## Crystals that contain gallium: formation energy and effective hole mass

I ran LDA calculations in SIESTA 5.4.2 for 12 crystals that contain gallium, and the table collects the resulting formation energy and effective hole mass. I include the mean atomic mass for reference. It depends only on the formula.

```
crystal       structure  formation energy (eV/atom)  hole mass (mₑ)  mean atomic mass (u)
Nb3Al2GaN8           Pm                      −1.265           1.304                 36.75
Sc2AlGaInN5        Imm2                      −1.461           0.473                 37.15
Zn3GaInO6           R3m                      −2.011           1.005                 43.33
YGaN2             P-4m2                      −1.290           1.321                 46.66
LiGaSe2          Pna2_1                      −0.919           0.515                 58.65
GaInS2              R3m                      −0.685           0.252                 62.17
Al6Ga2Te3Se5         Pm                      −0.523           0.282                 67.44
GaIn5P6            P3m1                      −0.207           0.157                 69.14
GaAgSeS              Cc                      −0.485           0.224                 72.16
AlGa6InAs8           Pm                      −0.327           0.080                 72.47
AlGaInAs3          P3m1                      −0.329           0.079                 72.72
Al2GaIn2As5          C2                      −0.354           0.119                 72.79
```

I see a general tendency for the effective hole mass to be smaller when the mean atomic mass is higher. It is a tendency, not a law. The rule does not hold for YGaN2 compared with Sc2AlGaInN5. Its mean atomic mass is higher (46.66 u versus 37.15 u), but its effective hole mass is larger (1.321 mₑ versus 0.473 mₑ). The largest effective hole mass in the table belongs to YGaN2, at 1.321 mₑ, and the smallest to AlGaInAs3, at 0.079 mₑ.